The table lists the minimum direct gap and electron affinity of 9 films with (11-20) faces, calculated at the PBE0 level with the unnamed plane-wave code. The crystal structures were relaxed beforehand with PBEsol.

| crystal | crystal structure | film | minimum direct gap (eV) | electron affinity (eV) |
|---|---|---|---|---|
| Al2TeC(11-20) | R3m | 10.8 Å | 1.939 | 3.392 |
| GaIn3N4(11-20) | R3m | 8.6 Å | 2.055 | 4.125 |
| AlIn4Sb2P3(11-20) | R3m | 8.6 Å | 2.334 | 3.413 |
| AlGa4Sb5(11-20) | R3m | 4.3 Å | 2.525 | 3.279 |
| Pb5Te2Se2S(11-20) | R3m | 4.4 Å | 2.620 | 2.796 |
| Zn5Te3S2(11-20) | R3m | 8.2 Å | 3.489 | 2.814 |
| MgGaInO4(11-20) | R3m | 8.4 Å | 4.096 | 3.231 |
| ZnS(11-20) | P6_3mc | 5.7 Å | 4.605 | 2.610 |
| LaAlO3(11-20) | R-3c | 8.0 Å | 6.118 | 1.492 |

Of all entries, GaIn3N4(11-20) shows the largest electron affinity, 4.125 eV, whereas the electron affinity of LaAlO3(11-20), 1.492 eV, is the smallest. With some exceptions, the crystals with a larger minimum direct gap show a smaller electron affinity. One departure from the trend concerns MgGaInO4(11-20) and Pb5Te2Se2S(11-20): the minimum direct gap of MgGaInO4(11-20) is larger (4.096 eV versus 2.620 eV), yet its electron affinity (3.231 eV) is larger than that of Pb5Te2Se2S(11-20) (2.796 eV). The mean electron affinity is 3.590 eV for the 3 crystals that contain indium and 2.731 eV for all others.